On the change in volume per atom and distance to the site's neighbours of point defects in crystals that contain iridium

The 10 point defects in crystals that contain iridium in the following table are characterised by their change in volume per atom and distance to the site's neighbours, each value being the result of a calculation with PET-OMat-S in UPET 0.3.1.

```
crystal	crystal structure	defect	change in volume (%)	mean distance to neighbours (Å)
LuIr	CsCl type	25% Sc	-2.496	2.8800
BaIn9Ir2	P6/mmm	Co-doped, cell of 24 atoms	-1.435	2.7709
PtIr	Pmmn	Co-doped, cell of 32 atoms	-0.836	2.7323
IrRu3	P-3m1	12.5% Fe	-0.618	2.7068
Pt3IrSi3Ge	Pm	8.33% Ga	0.739	2.7304
LaIrSi3	I4mm	Ge-doped, cell of 25 atoms	0.752	2.6506
ThIrSi3	I4mm	16.7% Ga, −2% biaxial strain in the (001) plane	1.244	2.5713
IrRuO4	P-42_1m	Sb-doped, cell of 24 atoms	1.742	2.0309
Mn6PtIr	P-6m2	8.33% Cu, +1% biaxial strain in the (0001) plane	2.078	2.5905
CaLiIrH6	F-43m	Na-doped, cell of 36 atoms	2.120	2.5562
```

Among these crystals the distance to the site's neighbours is largest for LuIr with 25% Sc, at 2.8800 Å, and smallest for Sb-doped IrRuO4, at 2.0309 Å. The change in volume per atom and the distance to the site's neighbours tend to run in opposite directions: where the change in volume per atom is larger, the distance to the site's neighbours is mostly smaller. A departure from this tendency is seen for Pt3IrSi3Ge with 8.33% Ga and IrRu3 with 12.5% Fe. Of the two, Pt3IrSi3Ge with 8.33% Ga has the larger change in volume per atom, 0.739 % compared with −0.618 %, whereas its distance to the site's neighbours, 2.7304 Å, is larger than the 2.7068 Å of IrRu3 with 12.5% Fe.